### Calculated mean nearest-neighbour distance and surface energy of films with (0001) faces

This table contains mean nearest-neighbour distance and surface energy of 14 films with (0001) faces. The values come from PET-MAD-S 1.6 calculations run in UPET 0.3.1.

| crystal | crystal structure | film | mean nearest-neighbour distance (Å) | surface energy (J/m²) |
|---|---|---|---|---|
| Au(0001) | P6_3/mmc | 4.8 Å | 2.917 | 0.782 |
| SiO2(0001) | P3_221 | 7.4 Å | 1.578 | 2.534 |
| TaSi2(0001) | P6_422 | 6.6 Å | 2.553 | 2.284 |
| HfC(0001) | P6_3/mmc | 11.6 Å | 2.223 | 1.795 |
| Ag(0001) | P6_3/mmc | 16.3 Å | 2.905 | 0.908 |
| Ru(0001) | hcp | 17.0 Å | 2.610 | 2.743 |
| Zr4HfSe10(0001) | R-3m | 15.0 Å | 2.695 | 0.611 |
| MoSi2(0001) | P6_222 | 8.8 Å | 2.515 | 1.914 |
| Li(0001) | R-3m | 5.0 Å | 2.975 | 0.538 |
| Pd(0001) | P6_3/mmc | 11.3 Å | 2.758 | 1.535 |
| VSi2(0001) | P6_222 | 16.9 Å | 2.460 | 2.346 |
| BaMo3Te3(0001) | P6_3/m | 11.4 Å | 2.823 | 0.848 |
| Ge3N4(0001) | P6_3/m | 6.2 Å | 1.773 | 2.184 |
| Ti(0001) | hcp | 4.6 Å | 2.688 | 2.154 |

- The data show a tendency for surface energy to decrease as mean nearest-neighbour distance increases: entries with a larger mean nearest-neighbour distance mostly have a lower surface energy.
- Ru(0001) and HfC(0001) do not follow this tendency. Ru(0001) has the larger mean nearest-neighbour distance (2.610 Å against 2.223 Å), but its surface energy is higher (2.743 J/m² against 1.795 J/m²).
- The comparison of Ag(0001) with Zr4HfSe10(0001) runs against the tendency too: mean nearest-neighbour distance is 2.905 Å for Ag(0001) and 2.695 Å for Zr4HfSe10(0001), so Ag(0001) has the larger mean nearest-neighbour distance, but surface energy is 0.908 J/m² for Ag(0001) and 0.611 J/m² for Zr4HfSe10(0001), which makes it higher for Ag(0001).
- With almost equal mean nearest-neighbour distance values, 2.695 Å for Zr4HfSe10(0001) and 2.688 Å for Ti(0001), the two differ clearly in surface energy: 0.611 J/m² against 2.154 J/m².
- Of the crystals listed, 4 contain silicon. Their mean surface energy is 2.269 J/m², against 1.410 J/m² for the others.
- The highest surface energy in the table belongs to Ru(0001) (2.743 J/m²), the lowest to Li(0001) (0.538 J/m²).